Computed elastic constant C13, mean nearest-neighbour distance and Young's modulus for a set of crystals of space group P4/mmm that contain nickel

Here we look at 8 crystals of space group P4/mmm that contain nickel. For each of them the table gives the elastic constant C13, mean nearest-neighbour distance and Young's modulus, calculated with PET-OMat-S in UPET.

\begin{tabular}{lrrr}
\hline
crystal & C13 (GPa) & mean nearest-neighbour distance (Å) & Young's modulus (GPa) \\
\hline
NiIrSi4 & 145 & 2.385 & 114 \\
Fe6CoNi & 134 & 2.461 & 199 \\
Al4Co4NiRu & 138 & 2.481 & 240 \\
Al5Ni3Cu2 & 122 & 2.511 & 158 \\
Mn3FeNi4 & 148 & 2.514 & 148 \\
Al3Ni5Ge2 & 127 & 2.518 & 75 \\
Fe5Ni3Pt2 & 137 & 2.544 & 248 \\
MnNi5Pd6 & 136 & 2.622 & 194 \\
\hline
\end{tabular}

The mean nearest-neighbour distance of MnNi5Pd6, 2.622 Å, is the largest in the table, while that of NiIrSi4, 2.385 Å, is the smallest. In this table the elastic constant C13 and the mean nearest-neighbour distance show no clear relation to each other.